For 17 crystals that contain germanium, the mean nearest-neighbour distance and density were calculated with PET-OMAD-S using UPET, and the results are collected in the table below. The mean atomic mass is determined by the formula and does not depend on the calculations.

<table>
<tr><th>crystal</th><th>mean nearest-neighbour distance (Å)</th><th>mean atomic mass (u)</th><th>density (g/cm³)</th></tr>
<tr><td>Ni6SiGe (P4/mmm)</td><td>2.45</td><td>56.6</td><td>8.84</td></tr>
<tr><td>TaGe (zinc blende)</td><td>2.50</td><td>126.8</td><td>8.75</td></tr>
<tr><td>Pd2SiGe (P2_1/m)</td><td>2.45</td><td>78.4</td><td>8.57</td></tr>
<tr><td>GeSnTe2 (Imma)</td><td>3.01</td><td>111.6</td><td>6.55</td></tr>
<tr><td>Ge3SnTe4 (C2/m)</td><td>2.97</td><td>105.9</td><td>6.55</td></tr>
<tr><td>SrCd2Ge2 (I4/mmm)</td><td>2.80</td><td>91.5</td><td>6.54</td></tr>
<tr><td>GeSn2Pb (Pmm2)</td><td>2.74</td><td>129.3</td><td>6.47</td></tr>
<tr><td>SiGe4SnN8 (R3m)</td><td>1.93</td><td>39.2</td><td>6.39</td></tr>
<tr><td>GeSn (P2_1)</td><td>2.59</td><td>95.7</td><td>6.38</td></tr>
<tr><td>GeSb2Se4 (I-4m2)</td><td>2.78</td><td>90.3</td><td>5.93</td></tr>
<tr><td>Zr2SiGeO8 (I-4)</td><td>1.79</td><td>34.3</td><td>5.64</td></tr>
<tr><td>Ge3C (P2_1/m)</td><td>2.11</td><td>57.5</td><td>5.54</td></tr>
<tr><td>Cd2SiGeAs2P2 (C2)</td><td>2.37</td><td>67.2</td><td>4.88</td></tr>
<tr><td>MgAl2GeC (P3m1)</td><td>2.27</td><td>32.6</td><td>3.53</td></tr>
<tr><td>Si12Ge3C (Pm)</td><td>2.24</td><td>35.4</td><td>3.09</td></tr>
<tr><td>Si2GePbO8 (P3m1)</td><td>1.68</td><td>38.7</td><td>3.07</td></tr>
<tr><td>Si11Ge (Cm)</td><td>2.35</td><td>31.8</td><td>2.61</td></tr>
</table>

GeSnTe2 has the largest mean nearest-neighbour distance in the table, at 3.01 Å, whereas the smallest mean nearest-neighbour distance belongs to Si2GePbO8, at 1.68 Å. There is a general tendency for the mean atomic mass to rise with the mean nearest-neighbour distance: a larger mean nearest-neighbour distance mostly goes with a higher mean atomic mass. The trend does not hold everywhere. Compare SrCd2Ge2 and TaGe, with a mean nearest-neighbour distance of 2.80 Å and 2.50 Å respectively. Although SrCd2Ge2 has the larger mean nearest-neighbour distance, its mean atomic mass of 91.5 u is lower than the 126.8 u found for TaGe. Comparing Si11Ge with SiGe4SnN8 gives another counter-example: the mean nearest-neighbour distance of Si11Ge is 2.35 Å and that of SiGe4SnN8 is 1.93 Å, so Si11Ge has the larger mean nearest-neighbour distance, but its mean atomic mass is lower, at 31.8 u against 39.2 u.